Degree of spin polarisation near the Fermi level and net spin moment per atom for a set of crystals of four elements

Calculations with PBE, carried out in Quantum ESPRESSO, yielded the degree of spin polarisation near the Fermi level and net spin moment per atom of the 13 crystals of four elements shown in the table. The mean atomic mass listed in the table is obtained from the formula alone.

| crystal | degree of spin polarisation (%) | mean atomic mass (u) | net moment per atom (μB) |
|---|---|---|---|
| FeNiAuPt (Pmmm) | 69.5 | 126.65 | 1.1 |
| FeNiPdPt (Cmmm) | 53.4 | 104.01 | 1.1 |
| ZrRuPb2O6 (I4/m) | 97.6 | 70.27 | 0.2 |
| ScRuBi2O6 (R3) | 98.0 | 66.00 | 0.1 |
| Ba2TaRuO6 (Fm-3m) | 94.0 | 65.27 | 0.1 |
| FeCo3Ni3Ru (P-4m2) | 20.2 | 63.72 | 1.3 |
| VFeCoGe (F-43m) | 80.7 | 59.59 | 0.5 |
| SrRu2PbO6 (P4/mmm) | 4.9 | 59.30 | 0.4 |
| MnFeCoNi (P2/m) | 7.3 | 57.10 | 1.4 |
| Mn6AlGaC2 (Fm-3m) | 39.9 | 45.04 | 0.8 |
| Sr2ZrFeO6 (Fm-3m) | 100.0 | 41.83 | 0.2 |
| CrCoCl2F2 (Cmmm) | 100.0 | 36.64 | 0.2 |
| YTiAl2O6 (P-3m1) | 100.0 | 28.67 | 0.1 |

The mean net spin moment per atom is 1.2 μB among the 4 crystals that contain nickel and 0.3 μB among the others. Crystals with a higher degree of spin polarisation near the Fermi level tend to have a smaller net spin moment per atom.

The tendency is not followed by FeNiAuPt and SrRu2PbO6. Although the degree of spin polarisation near the Fermi level of FeNiAuPt is higher (69.5 % against 4.9 %), its net spin moment per atom is larger than that of SrRu2PbO6 (1.1 μB against 0.4 μB). Likewise, Sr2ZrFeO6 is found to have a higher degree of spin polarisation near the Fermi level than Ba2TaRuO6, 100.0 % as opposed to 94.0 %, while its net spin moment per atom is nevertheless larger, with 0.2 μB for Sr2ZrFeO6 and 0.1 μB for Ba2TaRuO6.